## Calculated defect formation energy and maximum gap near the Fermi level of titanium vacancies

This table lists 13 titanium vacancies together with their defect formation energy and maximum gap near the Fermi level, each computed with PBEsol as implemented in the unnamed plane-wave code.

| crystal | crystal structure | defect | defect formation energy (eV) | max. gap near the Fermi level (eV) |
|---|---|---|---|---|
| ZrTiO4 | P2/c | Ti vacancy, cell of 35 atoms | 16.2 | 2.311 |
| La2Ti2O7 | Fd-3m | Ti vacancy, cell of 43 atoms | 15.9 | 2.602 |
| HfTi3O8 | C222 | Ti vacancy (site 1 of 2), cell of 35 atoms | 15.8 | 2.158 |
| ZrHf2TiO8 | I-4 | Ti vacancy, cell of 47 atoms | 15.4 | 2.761 |
| Sr2TiO4 | Immm | Ti vacancy, −0.75% biaxial strain in the (100) plane, cell of 34 atoms | 15.2 | 2.579 |
| Ti3PbO8 | Cmmm | Ti vacancy (site 1 of 2), cell of 23 atoms | 15.1 | 1.153 |
| Ba2ZrTiO6 | Pmm2 | Ti vacancy, cell of 39 atoms | 14.9 | 2.736 |
| BaTiO3 | P4mm | Ti vacancy, cell of 39 atoms | 14.7 | 2.190 |
| ZrTi3O8 | Pm | Ti vacancy (site 2 of 3), cell of 23 atoms | 13.9 | 2.211 |
| ZrHfTi2O8 | C222 | Ti vacancy, cell of 35 atoms | 12.4 | 1.606 |
| ZrTi2Pb3O9 | Cm | Ti vacancy (6-fold site), cell of 29 atoms | 12.1 | 0.732 |
| TiO2 | I4_1/amd | Ti vacancy, cell of 29 atoms | 6.4 | 2.122 |
| TiPtGe | R3m | Ti vacancy, −0.5% biaxial strain in the (111) plane, cell of 23 atoms | 4.3 | 0.462 |

On the whole, the data show a positive tendency, with a larger maximum gap near the Fermi level mostly found alongside a higher defect formation energy. The Ti vacancy in HfTi3O8 and the Ti vacancy in Ba2ZrTiO6 run counter to this tendency. The defect formation energy of the Ti vacancy in HfTi3O8 (15.8 eV) exceeds that of the Ti vacancy in Ba2ZrTiO6 (14.9 eV), whereas the maximum gap near the Fermi level of the Ti vacancy in HfTi3O8 (2.158 eV) is smaller than that of the Ti vacancy in Ba2ZrTiO6 (2.736 eV).

The Ti vacancy in ZrTiO4 shows the highest defect formation energy of the set (16.2 eV). At the other end lies the Ti vacancy in TiPtGe, with 4.3 eV. For the Ti vacancy in Ti3PbO8 and the Ti vacancy in Ba2ZrTiO6, the defect formation energy differs only slightly (15.1 eV versus 14.9 eV), while the maximum gap near the Fermi level differs clearly (1.153 eV versus 2.736 eV). Only neutral defects are considered, and their energies correspond to atoms being exchanged with the pure elements.